## Computed formation energy, density, volume per atom and band gap across crystals of space group P3m1

Below are 8 crystals of space group P3m1 with their formation energy, density, volume per atom and band gap, as calculated in VASP with r2SCAN+D4.

```
crystal,formation energy (eV/atom),density (g/cm³),volume per atom (Å³),band gap (eV)
MgZn3S4,-1.1861,3.602,20.091,2.92
GaIn3Se4,-0.6503,5.324,28.466,0.78
NaInCl4,-1.3021,3.175,24.370,0.77
Si4Se7S,-0.4227,4.525,21.322,0.76
NaInBr4,-1.0937,4.595,27.551,0.16
Hg2SeS,-0.2214,7.709,27.582,0.00
In2SbAs,-0.2642,5.621,31.487,0.00
NaInI4,-0.8850,5.042,35.431,0.00
```

There is a rough trend that the band gap is smaller where the volume per atom is larger. GaIn3Se4 and Si4Se7S go the other way. Although the volume per atom of GaIn3Se4 (28.466 Å³) is larger than that of Si4Se7S (21.322 Å³), the band gap of GaIn3Se4 (0.78 eV) is larger than that of Si4Se7S (0.76 eV).